Crystals that contain fluorine, calculated density and band gap

Listed below are the density and band gap of 9 crystals that contain fluorine. All values were obtained from calculations with r2SCAN+rVV10 in VASP.

```
crystal	structure	density (g/cm³)	band gap (eV)
PbIF	P4/nmm	7.4	2.118
TaTeF2	P4/mmm	6.5	0.000
KNiF3	cubic perovskite	4.1	2.353
KZnF3	cubic perovskite	4.1	4.557
MoH3F3	R3m	4.5	2.870
LiHF2	R-3m	2.4	9.120
CrSb2F12	P-1	4.5	0.531
CaF2	fluorite	3.2	7.917
CsCaF3	cubic perovskite	4.2	8.005
```

Crystals with a larger band gap mostly have a lower density. An exception is found in CsCaF3 and KNiF3: CsCaF3 has the larger band gap of the two (8.005 eV against 2.353 eV), yet its density is higher than that of KNiF3 (4.2 g/cm³ against 4.1 g/cm³). In this set, the density is highest for PbIF and lowest for LiHF2, with values of 7.4 g/cm³ and 2.4 g/cm³.